We report here the volume per atom, transverse speed of sound and minimum optical phonon frequency of 11 crystals of space group Imm2, each calculated with PET-OMAD-S in UPET 0.3.1.

```
crystal     volume per atom (Å³)  transverse speed of sound (km/s)  min. optical phonon at Γ (cm⁻¹)
GaIn2Sb2As                  30.3                              1.95                               37
TaNbSb2                     20.7                              2.52                              110
In3As2P                     27.3                              2.25                               52
AlIn2SbAs2                  28.4                              2.23                               48
VWN2                         9.3                              4.09                              261
Si4GeSn                     22.5                              3.20                               70
Zn5TeSe4                    23.4                              2.20                               46
Hg5TeSe4                    29.9                              1.28                               14
Al3PN2                      13.1                              5.30                              203
SiSn8C                      28.6                              1.70                               18
Cd5TeSe4                    29.3                              1.59                               30
```

The transverse speed of sound ranges from 1.28 km/s for Hg5TeSe4 to 5.30 km/s for Al3PN2. With few exceptions, the transverse speed of sound is higher where the minimum optical phonon frequency is higher. One departure from this trend involves TaNbSb2 and Si4GeSn: although the minimum optical phonon frequency of TaNbSb2 is higher (110 cm⁻¹ versus 70 cm⁻¹), its transverse speed of sound, 2.52 km/s, is lower than that of Si4GeSn, 3.20 km/s. The 3 crystals that contain selenium have a mean transverse speed of sound of 1.69 km/s, compared with 2.90 km/s for the rest. A steady fall of the transverse speed of sound is seen when one element is replaced by the next heavier one of its group: Zn5TeSe4 2.20 km/s, Cd5TeSe4 1.59 km/s, Hg5TeSe4 1.28 km/s.